## Density and volume per atom of crystals of two elements

What follows is a table of density and volume per atom for 8 crystals of two elements, computed with MS2 in GPAW. The mean atomic mass is fixed by the formula, so it is not something the calculations produced.

| crystal | structure | density (g/cm³) | volume per atom (Å³) | mean atomic mass (u) |
|---|---|---|---|---|
| AgTe | zinc blende | 6.60 | 29.640 | 117.7 |
| GeSn | zinc blende | 5.59 | 28.430 | 95.7 |
| AgSe | zinc blende | 6.13 | 25.311 | 93.4 |
| CdS | zinc blende | 4.75 | 25.271 | 72.2 |
| AgS | zinc blende | 5.14 | 22.613 | 70.0 |
| Li3Sb | P6_3/mmc | 3.05 | 19.418 | 35.6 |
| RuGe | CsCl type | 10.69 | 13.496 | 86.8 |
| GaN | rock salt | 7.30 | 9.518 | 41.9 |

AgTe has the largest volume per atom in the table, at 29.640 Å³. The smallest volume per atom belongs to GaN, at 9.518 Å³. There is a tendency for a larger volume per atom to go with a higher mean atomic mass. It is a tendency, not a strict rule. Compare AgS with RuGe: the volume per atom is 22.613 Å³ for AgS and 13.496 Å³ for RuGe, so AgS has the larger volume per atom. Even so, its mean atomic mass of 70.0 u is lower than the 86.8 u of RuGe. Look at AgS 22.613 Å³, AgSe 25.311 Å³, AgTe 29.640 Å³, where just one element goes down the periodic table within its group. The volume per atom increases throughout. If you separate out the 3 crystals that contain silver, their mean volume per atom is 25.855 Å³, compared with 19.227 Å³ for the rest.